Below are 9 crystals of three elements with their exciton binding energy, refractive index at 589 nm and onset of strong absorption. I computed every value in VASP at the HSE06+BSE level. I took the crystal structures as relaxed with HSE06 and did not relax them again.

| crystal | structure | binding energy of the lowest direct exciton (eV) | refractive index at 589 nm | onset of absorption above 10 per μm (eV) |
|---|---|---|---|---|
| CaHF | P-43m | 1.582 | 1.83 | 3.32 |
| Ca4H3F5 | P-43m | 2.084 | 1.72 | 4.52 |
| AlCuO2 | P6_3/mmc | 0.607 | 2.46 | 3.36 |
| LiNbO3 | P4mm | 0.603 | 2.19 | 3.47 |
| Mg5ZnO6 | P-6m2 | 0.812 | 1.80 | 3.65 |
| BaTiO3 | P4mm | 0.414 | 2.48 | 3.29 |
| NaNbO3 | P4mm | 0.534 | 2.36 | 3.36 |
| CaHF | half-Heusler | 1.885 | 1.78 | 4.49 |
| CaHF | P4_222 | 1.240 | 1.85 | 3.26 |

The refractive index at 589 nm and the onset of strong absorption tend to run against each other: where the refractive index at 589 nm is higher, the onset of strong absorption is mostly lower. Compare AlCuO2 with CaHF (P4_222). With 2.46 against 1.85, AlCuO2 has a higher refractive index at 589 nm, yet its onset of strong absorption of 3.36 eV is higher than the 3.26 eV of CaHF (P4_222).

The tendency likewise fails for LiNbO3 against CaHF (P-43m). The refractive index at 589 nm is higher for LiNbO3 (2.19) than for CaHF (P-43m) (1.83), while the onset of strong absorption is higher for LiNbO3 (3.47 eV) than for CaHF (P-43m) (3.32 eV). I split the table into the 4 crystals that contain calcium and the others. The mean onset of strong absorption is 3.90 eV for the first group and 3.43 eV for the second. Of all the crystals here, Ca4H3F5 has the highest onset of strong absorption (4.52 eV) and CaHF (P4_222) the lowest onset of strong absorption (3.26 eV). The refractive index at 589 nm hardly differs between Mg5ZnO6 and CaHF (half-Heusler), at 1.80 and 1.78, yet the onset of strong absorption is 3.65 eV for Mg5ZnO6 and 4.49 eV for CaHF (half-Heusler).